Calculated distance to the site's neighbours and change in volume per atom of silicon-doped crystals

Below are PBE values of distance to the site's neighbours and change in volume per atom for 19 silicon-doped crystals, all calculated with GPAW.

```
crystal      crystal structure                                                                defect  mean distance to neighbours (Å)  change in volume (%)
BPO4                       I-4                                            Si-doped, cell of 30 atoms                             1.79                  8.54
Li3P                  P6_3/mmc                                            Si-doped, cell of 24 atoms                             2.67                  2.22
BAs                zinc blende                                            Si-doped, cell of 54 atoms                             2.29                  1.79
SrCuP                 P6_3/mmc                                            Si-doped, cell of 24 atoms                             2.39                  1.18
Be2B              antifluorite                                            Si-doped, cell of 48 atoms                             2.01                  1.07
Li3PS4                    Fmm2  Si-doped, −0.75% biaxial strain in the (110) plane, cell of 32 atoms                             2.14                  0.58
GaP                zinc blende                                            Si-doped, cell of 32 atoms                             2.41                  0.55
GaAlAs2                  I-4m2                                            Si-doped, cell of 32 atoms                             2.44                  0.35
Ga6As5P                   P3m1                                            Si-doped, cell of 36 atoms                             2.37                  0.31
Ga4BiSb3                 P-4m2                                            Si-doped, cell of 32 atoms                             2.70                  0.25
GaIn2As3                  P3m1                                            Si-doped, cell of 36 atoms                             2.46                  0.08
NaSn2As2                  R-3m                                            Si-doped, cell of 35 atoms                             2.66                 -0.02
Ga3In3SbAs5                 Cm                                            Si-doped, cell of 36 atoms                             2.50                 -0.33
Ge                       Pm-3m                                            Si-doped, cell of 32 atoms                             2.61                 -0.52
Ge5Sn3                      R3                                            Si-doped, cell of 32 atoms                             2.49                 -0.56
VAl3                    I4/mmm                                            Si-doped, cell of 36 atoms                             2.74                 -0.65
CoGe                     P2_13                                            Si-doped, cell of 32 atoms                             2.63                 -0.78
Cr2Al                   I4/mmm                                            Si-doped, cell of 27 atoms                             2.71                 -1.08
AlIn                      R-3m                                            Si-doped, cell of 32 atoms                             3.04                 -1.75
```

The largest distance to the site's neighbours in the table belongs to Si-doped AlIn (3.04 Å), the smallest distance to the site's neighbours to Si-doped BPO4 (1.79 Å). Crystals with a larger distance to the site's neighbours tend to have a smaller change in volume per atom. The trend does not hold for Si-doped Li3P and Si-doped Ga6As5P, among others: Si-doped Li3P has the larger distance to the site's neighbours of the two (2.67 Å against 2.37 Å) but a larger change in volume per atom (2.22 % against 0.31 %). Averaged over the 3 crystals that contain boron, the distance to the site's neighbours is 2.03 Å, against 2.56 Å for the rest.